I ran r2SCAN calculations in VASP 6.6.1 for 9 crystals that contain silver, and the table gives their maximum atomic spin moments. The geometries come from a prior relaxation carried out with PBE+U. The mean atomic mass in the table is not a result of the calculations. It follows from the formula of each crystal.

\begin{tabular}{lrr}
\hline
crystal & max. spin moment of an atom (μB) & mean atomic mass (u) \\
\hline
MnAg2Sn2F14 (C2/m) & 4.4 & 41 \\
TiMn3Ag2O8 (Cmc2\_1) & 3.8 & 40 \\
CsNiAgO2 (Cccm) & 1.5 & 66 \\
Fe2Ag2Si2O7 (Ama2) & 3.6 & 38 \\
Ni5AgF12 (Cmmm) & 1.8 & 35 \\
CrAg2F6 (P-3m1) & 2.7 & 42 \\
Li2CrAgF6 (P2\_1/c) & 2.9 & 29 \\
ZnCrAgF6 (P4\_2nm) & 2.9 & 38 \\
KFeAgO2 (Cccm) & 3.8 & 47 \\
\hline
\end{tabular}

I see no clear connection between the maximum atomic spin moment and the mean atomic mass of these crystals. The largest maximum atomic spin moment in the table belongs to MnAg2Sn2F14 (4.4 μB), the smallest to CsNiAgO2 (1.5 μB).